**Density, formation energy and mean nearest-neighbour distance of crystals that contain titanium**

Calculations with PBEsol in VASP 6.6.1 give the density, formation energy and mean nearest-neighbour distance of the 16 crystals that contain titanium shown in the table.

```
crystal        structure  density (g/cm³)  formation energy (eV/atom)  mean nearest-neighbour distance (Å)
LaTiAl2O6          P-3m1             4.86                      -2.956                                 1.92
TiNbMo2O8           Immm             5.80                      -2.444                                 1.98
Ca2Ti3O8            C2/m             3.69                      -3.252                                 1.98
TiRuWN3               Pm            10.49                      -0.624                                 2.05
Sr2ZrTiO6           Pmm2             5.18                      -3.307                                 2.08
Ba3Ti2SnO9          Amm2             6.45                      -2.954                                 2.10
HfTiTaN3           P-3m1            11.95                      -1.664                                 2.17
EuTiSO2           P4/mmm             5.98                      -2.599                                 2.21
TiCoNiSi2          I-4m2             5.88                      -0.689                                 2.33
TiCoNi2Si4            Pm             5.58                      -0.472                                 2.34
TiTa2VSi8             Cm             6.74                      -0.436                                 2.48
HfTiSi2             R-3m             6.84                      -0.542                                 2.56
TiMoGe              P3m1             7.42                      -0.047                                 2.60
TiGe2               Fddd             6.85                      -0.519                                 2.61
TiTaCo2Rh2Ru2       Pmmm            11.91                      -0.346                                 2.63
TiCuW2               R3m            13.16                       0.334                                 2.73
```

Of all entries, TiCuW2 has the highest formation energy (0.334 eV/atom) and Sr2ZrTiO6 the lowest (-3.307 eV/atom). The mean nearest-neighbour distance and the formation energy tend to rise together: where the mean nearest-neighbour distance is larger, the formation energy is usually higher too. Compare EuTiSO2 and TiRuWN3: the mean nearest-neighbour distance is 2.21 Å for EuTiSO2 and 2.05 Å for TiRuWN3, so EuTiSO2 has the larger mean nearest-neighbour distance. Its formation energy, however, is lower: -2.599 eV/atom against -0.624 eV/atom. The mean formation energy is -2.919 eV/atom over the 6 crystals that contain oxygen and -0.500 eV/atom over the rest. TiRuWN3 and Sr2ZrTiO6 have nearly the same mean nearest-neighbour distance, 2.05 Å and 2.08 Å, but clearly different formation energies: -0.624 eV/atom and -3.307 eV/atom.